Collected below are 17 crystals of four elements and their minimum optical phonon frequency, maximum zone-centre phonon frequency without LO shift and mean nearest-neighbour distance, each value the result of a PET-OMAD-S calculation in UPET.

| crystal | min. optical phonon at Γ (cm⁻¹) | max. phonon at Γ, no LO shift (cm⁻¹) | mean nearest-neighbour distance (Å) |
|---|---|---|---|
| Mg2ZnPbTe4 (Cm) | 30 | 256.9 | 2.74 |
| Al2GaAs2N5 (R3m) | -53 | 771.2 | 1.94 |
| Zr3Si2GeN8 (Pm) | 55 | 926.8 | 1.86 |
| YScAlN3 (Imm2) | -213 | 602.5 | 2.15 |
| CdHg3Se2S2 (P3m1) | 19 | 265.9 | 2.56 |
| HfTa2Nb2C5 (Cm) | 110 | 657.9 | 2.21 |
| MoPbH2O6 (R-3) | -1377 | 1302.6 | 1.55 |
| HfSi3Ge2C2 (P3m1) | -109 | 794.4 | 2.13 |
| Al2GaSbAs2 (Cm) | 70 | 346.1 | 2.49 |
| Zn3Cd2Te3Se2 (R3m) | 26 | 201.4 | 2.61 |
| MgZn4GaOs2 (R-3m) | 46 | 303.2 | 2.62 |
| WMoSi2Ge2 (Cm) | 142 | 365.2 | 2.62 |
| K2TlBiCl6 (Fm-3m) | -63 | 262.5 | 2.97 |
| Ba2TaBiO6 (I4/m) | -49 | 749.5 | 2.18 |
| HfVSiGe (Pmm2) | 48 | 355.6 | 2.54 |
| HfTiWSi6 (P2) | 113 | 396.6 | 2.55 |
| Ga3AsPN (Imm2) | 74 | 453.1 | 2.21 |

- By and large, the larger the mean nearest-neighbour distance, the lower the maximum zone-centre phonon frequency without LO shift.
- WMoSi2Ge2 and CdHg3Se2S2 go against this tendency. WMoSi2Ge2 has the larger mean nearest-neighbour distance (2.62 Å against 2.56 Å), yet its maximum zone-centre phonon frequency without LO shift is higher than that of CdHg3Se2S2: 365.2 cm⁻¹ compared with 265.9 cm⁻¹.
- Looking at mean nearest-neighbour distance alone, K2TlBiCl6 leads with 2.97 Å, and MoPbH2O6 trails with 1.55 Å.

In the table below, a negative phonon frequency is the usual shorthand for an imaginary one, and an imaginary frequency means the structure is not stable in this form.